Lattice parameter c, mean nearest-neighbour distance and Fermi velocity of crystals with the hcp structure

The table below lists lattice parameter c, mean nearest-neighbour distance and Fermi velocity for 15 crystals with the hcp structure, calculated with PBE in SIESTA 5.4.2.

| crystal | c (Å) | mean nearest-neighbour distance (Å) | mean Fermi velocity (×10⁵ m/s) |
|---|---|---|---|
| Ag | 4.833 | 2.95 | 13.6 |
| Sn | 5.486 | 3.39 | 12.5 |
| Na | 6.160 | 3.72 | 11.2 |
| Tl | 5.577 | 3.49 | 10.6 |
| Os | 4.359 | 2.70 | 7.7 |
| Mo | 4.888 | 2.76 | 5.1 |
| Nb | 5.237 | 2.87 | 4.7 |
| Ca | 6.359 | 3.86 | 3.7 |
| Rh | 4.399 | 2.71 | 3.6 |
| Pt | 4.754 | 2.77 | 3.5 |
| La | 6.132 | 3.76 | 3.3 |
| Cr | 4.438 | 2.49 | 3.1 |
| Mn | 4.020 | 2.47 | 3.0 |
| Lu | 5.460 | 3.40 | 2.9 |
| Pd | 4.603 | 2.77 | 2.1 |

Of all entries, Ca shows the largest lattice parameter c (6.359 Å) and Mn the smallest (4.020 Å). Broadly, a larger lattice parameter c comes with a larger mean nearest-neighbour distance in this table, although the pattern is not strict. The tendency does not hold for Mo and Pt. Although Mo has the larger lattice parameter c, 4.888 Å compared with 4.754 Å, its mean nearest-neighbour distance of 2.76 Å is smaller than the 2.77 Å of Pt.